# Computed mean nearest-neighbour distance, density and minimum direct gap for crystals of four elements

The 18 crystals of four elements in the table below were treated with r2SCAN in GPAW 26.7.0, and their calculated mean nearest-neighbour distance, density and minimum direct gap are listed.

```
crystal     structure  mean nearest-neighbour distance (Å)  density (g/cm³)  minimum direct gap (eV)
KAlTeS           Pmm2                                2.586             2.92                     0.77
ZrSi2GeO8          C2                                1.666             2.95                     5.29
KLaMgH6          P3m1                                2.064             3.28                     3.35
HfSi2GeO8          C2                                1.664             3.68                     5.22
K2InAgF6        Fm-3m                                2.303             4.02                     2.06
MgZn5Se3S3       P3m1                                2.369             4.39                     2.21
Ge2BiSbS5          Cm                                2.468             4.72                     0.60
MgPbTeSe         P3m1                                2.725             4.96                     2.08
GaInAsP          Pmm2                                2.462             4.98                     0.73
Ga4Sb2AsP          Pm                                2.465             5.22                     0.56
Sc2AlInN4       I-4m2                                2.135             5.40                     2.03
CdGeTeS           R3m                                2.687             5.70                     0.94
HfGeSO2        P4/mmm                                2.292             6.24                     1.24
GaAgHg2Te4      I-42m                                2.710             6.86                     0.21
LuYAl2O6        Fm-3m                                1.990             6.92                     3.52
MgPb2TeSe2     I4/mmm                                2.922             7.07                     1.34
ZrHf2SiO8          Pm                                1.954             7.30                     3.35
BaSr2Hf3O9     P4/mmm                                2.234             7.72                     4.53
```

Broadly speaking, the mean nearest-neighbour distance and the minimum direct gap move in opposite directions: where the former is larger, the latter is usually smaller. MgPbTeSe and GaInAsP depart from this pattern: with 2.725 Å against 2.462 Å, MgPbTeSe has the larger mean nearest-neighbour distance, yet its minimum direct gap of 2.08 eV is larger than the 0.73 eV found for GaInAsP. The same holds for MgPb2TeSe2 relative to Ga4Sb2AsP. Although the mean nearest-neighbour distance of MgPb2TeSe2 (2.922 Å) is larger than that of Ga4Sb2AsP (2.465 Å), the minimum direct gap of MgPb2TeSe2 (1.34 eV) is larger than that of Ga4Sb2AsP (0.56 eV). At 2.922 Å, the mean nearest-neighbour distance of MgPb2TeSe2 is the largest in the set. The smallest value, 1.664 Å, belongs to HfSi2GeO8.